# Films with (100) faces that contain antimony: surface energy and mean nearest-neighbour distance

Below are surface energy and mean nearest-neighbour distance for 15 films with (100) faces that contain antimony. They come from calculations with PET-MAD-S 1.6, carried out in UPET.

```json
[
  {"crystal": "Ga3Sb2As(100)", "crystal structure": "Imm2", "film": "8.4 Å", "surface energy (J/m²)": 0.571, "mean nearest-neighbour distance (Å)": 2.5121},
  {"crystal": "BaCdSbF(100)", "crystal structure": "P4/nmm", "film": "9.3 Å", "surface energy (J/m²)": 0.588, "mean nearest-neighbour distance (Å)": 2.7003},
  {"crystal": "YPd2Sb2(100)", "crystal structure": "P4/nmm", "film": "8.9 Å", "surface energy (J/m²)": 0.676, "mean nearest-neighbour distance (Å)": 2.7284},
  {"crystal": "CuSbS2(100)", "crystal structure": "Pnma", "film": "6.0 Å", "surface energy (J/m²)": 0.451, "mean nearest-neighbour distance (Å)": 2.3618},
  {"crystal": "Ga2InSb3(100)", "crystal structure": "I-4m2", "film": "6.6 Å", "surface energy (J/m²)": 0.537, "mean nearest-neighbour distance (Å)": 2.6863},
  {"crystal": "Li2InSbSe4(100)", "crystal structure": "I-4m2", "film": "11.1 Å", "surface energy (J/m²)": 0.174, "mean nearest-neighbour distance (Å)": 2.6582},
  {"crystal": "La4BiSb(100)", "crystal structure": "I4mm", "film": "4.7 Å", "surface energy (J/m²)": 0.834, "mean nearest-neighbour distance (Å)": 3.2141},
  {"crystal": "LaCuSb2(100)", "crystal structure": "P4/nmm", "film": "4.3 Å", "surface energy (J/m²)": 0.723, "mean nearest-neighbour distance (Å)": 2.7689},
  {"crystal": "AlGa4Sb5(100)", "crystal structure": "Imm2", "film": "4.3 Å", "surface energy (J/m²)": 0.498, "mean nearest-neighbour distance (Å)": 2.6142},
  {"crystal": "Ga5SbAs2P2(100)", "crystal structure": "Imm2", "film": "4.0 Å", "surface energy (J/m²)": 0.562, "mean nearest-neighbour distance (Å)": 2.3645},
  {"crystal": "GaInSbAs(100)", "crystal structure": "Pmm2", "film": "10.9 Å", "surface energy (J/m²)": 0.489, "mean nearest-neighbour distance (Å)": 2.5942},
  {"crystal": "Al4GaSb5(100)", "crystal structure": "Imm2", "film": "4.4 Å", "surface energy (J/m²)": 0.541, "mean nearest-neighbour distance (Å)": 2.6117},
  {"crystal": "CoSbS(100)", "crystal structure": "Pmn2_1", "film": "5.4 Å", "surface energy (J/m²)": 1.144, "mean nearest-neighbour distance (Å)": 2.2269},
  {"crystal": "GaPt2Sb(100)", "crystal structure": "Pmn2_1", "film": "5.7 Å", "surface energy (J/m²)": 1.092, "mean nearest-neighbour distance (Å)": 2.5275},
  {"crystal": "SrCdSbF(100)", "crystal structure": "P4/nmm", "film": "4.4 Å", "surface energy (J/m²)": 0.559, "mean nearest-neighbour distance (Å)": 2.5736}
]
```

La4BiSb(100) has the largest mean nearest-neighbour distance here, at 3.2141 Å, and CoSbS(100) the smallest, at 2.2269 Å. In this table I see no clear relation between surface energy and mean nearest-neighbour distance.